## Calculated lattice parameter a and density of crystals of space group Imm2 that contain boron

The table below lists the lattice parameter a and density of 11 crystals of space group Imm2 that contain boron, as calculated with MACE-MPA-0 in MACE 0.3.16. The column of mean atomic masses was derived from the formulas, not from the calculations.

| crystal | a (Å) | mean atomic mass (u) | density (g/cm³) |
|---|---|---|---|
| GaIn2B2Sb5 | 4.0870 | 93 | 5.7 |
| In2BAs3 | 4.0100 | 78 | 5.4 |
| GaB2Sb3 | 3.8615 | 76 | 5.9 |
| In2BAsP2 | 3.8866 | 63 | 4.7 |
| GaB2As3 | 3.5300 | 53 | 5.3 |
| B3SbP2 | 3.3209 | 36 | 4.3 |
| Fe2CoCuB4 | 2.8476 | 35 | 7.3 |
| AlGaBP3 | 3.6061 | 33 | 3.2 |
| GaB2P3 | 3.3282 | 31 | 3.6 |
| B3P2N | 2.9848 | 18 | 3.0 |
| Al3B4PN6 | 2.7819 | 17 | 3.3 |

As a rule, though not without exceptions, the mean atomic mass is higher for those crystals whose lattice parameter a is larger. If AlGaBP3 is compared with B3SbP2, the tendency is seen to be reversed. The lattice parameter a of AlGaBP3 (3.6061 Å) is larger than that of B3SbP2 (3.3209 Å), whereas its mean atomic mass (33 u) is lower than that of B3SbP2 (36 u). Likewise, the tendency is not followed by GaB2P3 and Fe2CoCuB4. For GaB2P3, a lattice parameter a of 3.3282 Å is found, against 2.8476 Å for Fe2CoCuB4, while the mean atomic mass of GaB2P3 (31 u) is lower than that of Fe2CoCuB4 (35 u). If one element is taken down its group as in GaB2P3 3.3282 Å, GaB2As3 3.5300 Å, GaB2Sb3 3.8615 Å, each step is accompanied by a rise in lattice parameter a. Of the crystals listed, GaIn2B2Sb5 has the largest lattice parameter a (4.0870 Å), while Al3B4PN6 has the smallest lattice parameter a (2.7819 Å). For the 3 crystals that contain indium, the lattice parameter a averages 3.9945 Å. The remaining crystals average 3.2826 Å.